The table lists 14 crystals of three elements. For each, it gives the shear modulus, refractive index and transverse speed of sound. All values were calculated with PBE in Quantum ESPRESSO.

| crystal | structure | shear modulus (GPa) | long-wavelength refractive index | transverse speed of sound (km/s) |
|---|---|---|---|---|
| Cs3KBr4 | Im-3m | 6.66 | 1.7 | 1.3 |
| Na4HI3 | Pm-3m | 8.82 | 1.8 | 1.7 |
| Na2HCl | R-3m | 11.99 | 1.7 | 2.6 |
| Na4Br3F | Pm-3m | 12.67 | 1.6 | 2.1 |
| MgZn3Se4 | Pmm2 | 23.36 | 2.6 | 2.3 |
| Li8SeO3 | Pm-3m | 29.09 | 1.9 | 3.5 |
| MgZnO2 | P3m1 | 43.93 | 1.9 | 3.3 |
| LiAlC | P6_3/mmc | 47.92 | 3.1 | 4.8 |
| MgZnO2 | R-3m | 74.22 | 2.0 | 3.8 |
| MgSiN2 | P3m1 | 81.67 | 2.2 | 5.2 |
| SrZrO3 | cubic perovskite | 89.57 | 2.1 | 4.2 |
| SrHfO3 | cubic perovskite | 97.61 | 2.1 | 3.7 |
| Mg3ZnO4 | Pm-3m | 101.83 | 1.9 | 4.9 |
| B4PN3 | P-43m | 261.90 | 2.5 | 8.9 |

The refractive index and the transverse speed of sound tend to rise together. A higher refractive index usually comes with a higher transverse speed of sound. Some crystals may not follow. Not every pair fits. MgZn3Se4 has the higher refractive index, 2.6 compared with 1.9 for Mg3ZnO4. Its transverse speed of sound, 2.3 km/s, is lower than the 4.9 km/s of Mg3ZnO4. Consider the crystals that contain sodium. There are 3 of them. On average their refractive index is 1.7, against 2.2 for the others. Among these crystals, LiAlC has the highest refractive index. Na4Br3F has the lowest one.